**Crystals of space group Imma: calculated band gaps**

The band gaps given here for 10 crystals of space group Imma are results of AM05 calculations run in VASP. All crystal structures had previously been relaxed using r2SCAN. The mean atomic mass is fixed by the formula of each crystal.

| crystal | band gap (eV) | mean atomic mass (u) |
|---|---|---|
| SrPdPt | 0.0 | 129.71 |
| LiWBiO6 | 1.5 | 55.08 |
| HfSnTe4 | 0.0 | 134.60 |
| LiPTeO6 | 2.0 | 29.06 |
| HfSnS4 | 0.4 | 70.91 |
| ScZnAlO4 | 3.4 | 28.76 |
| ZnAlInO4 | 2.2 | 38.74 |
| LiTaTeO6 | 2.4 | 45.72 |
| HfSnSe4 | 0.0 | 102.18 |
| LiBiTeO6 | 0.4 | 48.83 |

Crystals that contain oxygen, 6 in number, have a mean band gap of 2.0 eV, while the rest average 0.1 eV. In general, the mean atomic mass is lower where the band gap is larger. An exception appears when LiTaTeO6 is compared with LiPTeO6. With a band gap of 2.4 eV against 2.0 eV, LiTaTeO6 has the larger band gap, while its mean atomic mass (45.72 u) is higher than that of LiPTeO6 (29.06 u).